### Density of states near the Fermi level, band gap and energy above the bulk of single layers that contain tellurium

For 9 single layers that contain tellurium, I ran rev-vdW-DF2 calculations in VASP and collected the density of states near the Fermi level, band gap and energy above the bulk in the table below.

```
crystal    DOS within 0.2 eV of the Fermi level (states/eV per atom)  band gap (eV)  energy above the bulk (J/m²)
Pt3Te2Se4                                                        0.3            0.0                         0.580
GePbTeC                                                          0.2            0.0                         0.518
MnNiTe2                                                          0.6            0.0                         0.458
HfPtTeSe3                                                        0.3            0.0                         0.388
ZnSiTe3                                                          0.4            0.0                         0.387
Ti2Te2C                                                          0.9            0.0                         0.383
HfTeSe                                                           0.3            0.0                         0.339
HfTe2                                                            0.3            0.0                         0.313
HfSnTe2S2                                                        0.2            0.0                         0.313
```

- Compare HfPtTeSe3 and Ti2Te2C: almost equal in energy above the bulk (0.388 J/m² vs. 0.383 J/m²), yet the density of states near the Fermi level differs clearly (0.3 states/eV per atom vs. 0.9 states/eV per atom).
- There is no clear trend between the energy above the bulk and the density of states near the Fermi level here.
- For the 4 crystals that contain hafnium, the mean energy above the bulk comes to 0.338 J/m², compared with 0.465 J/m² for all other entries.